This table covers 16 films that contain germanium. For each, the density of states near the Fermi level and work function were computed with LDA. CP2K was used. Before these calculations, the structures had been relaxed with PBE.

| crystal | crystal structure | film | DOS within 0.2 eV of the Fermi level (states/eV per atom) | work function (eV) |
|---|---|---|---|---|
| TiCo6Ge6(10-11) | P6/mmm | 7.6 Å | 0.85 | 4.83 |
| Si3GeC2(100) | Imm2 | 4.9 Å | 0.53 | 5.23 |
| TiMoSi2Ge2(110) | F222 | 4.2 Å | 0.54 | 4.84 |
| CoNiGe2(010) | Pmc2_1 | 6.0 Å | 0.49 | 4.45 |
| TiSiGe(001) | C2/c | 8.7 Å | 0.77 | 3.96 |
| MoSiGe(100) | I4mm | 8.2 Å | 0.66 | 4.98 |
| Ni2SiGe(010) | Pmc2_1 | 5.7 Å | 0.66 | 4.48 |
| Ge3SnPb2(100) | I-4m2 | 6.7 Å | 0.39 | 4.70 |
| LaAlGe(110) | I4_1md | 6.2 Å | 0.43 | 3.63 |
| ZrTiGe2(11-20) | P-6m2 | 7.9 Å | 0.66 | 4.32 |
| Fe3Ge(111) | Cu3Au type | 4.2 Å | 1.24 | 4.59 |
| Zr2Si3Ge(100) | C2 | 6.7 Å | 0.56 | 4.30 |
| CoNiSiGe(010) | Pmn2_1 | 5.3 Å | 1.06 | 4.74 |
| Si4Ge4SnC(100) | Imm2 | 5.7 Å | 0.32 | 4.63 |
| SiGe2Pb(010) | Cm | 6.3 Å | 0.33 | 4.35 |
| CrGeTe2(10-10) | P-3m1 | 3.6 Å | 0.58 | 5.00 |

Between density of states near the Fermi level and work function, no clear connection appears in this table. Of all entries, the work function of Si3GeC2(100) is largest (5.23 eV). That of LaAlGe(110) is smallest (3.63 eV).